For 7 films that contain cadmium, the electron affinity and minimum direct gap were calculated with PBEsol using VASP 6.6.1, and the table gives the results. Structures come from a prior relaxation with PBE.

```
crystal          crystal structure                    film  electron affinity (eV)  minimum direct gap (eV)
CdSe(10-10)               wurtzite                  11.4 Å                    4.65                     1.08
CdHgTeSe(11-20)                  –  9 Å, Te at the surface                    4.27                     1.13
CdS(10-10)                wurtzite                  14.6 Å                    4.69                     1.28
ZnCd2Se3(100)                I-4m2                   8.5 Å                    4.34                     1.36
Cd3TeSeS(100)                 Imm2                   4.4 Å                    3.85                     1.60
ZnCdHgTe3(010)                  Cm                   4.6 Å                    3.63                     1.71
CdPbTeS(11-20)                 R3m                   8.5 Å                    3.57                     1.77
```

As the electron affinity increases, the minimum direct gap mostly decreases. The tendency fails for CdS(10-10) and CdSe(10-10). Although CdS(10-10) has the larger electron affinity, 4.69 eV against 4.65 eV, its minimum direct gap of 1.28 eV is larger than the 1.08 eV of CdSe(10-10). Of the crystals listed, 4 contain tellurium. Their mean electron affinity is 3.83 eV, while that of the others is 4.56 eV. CdS(10-10) has the largest electron affinity, 4.69 eV, while CdPbTeS(11-20) has the smallest, 3.57 eV.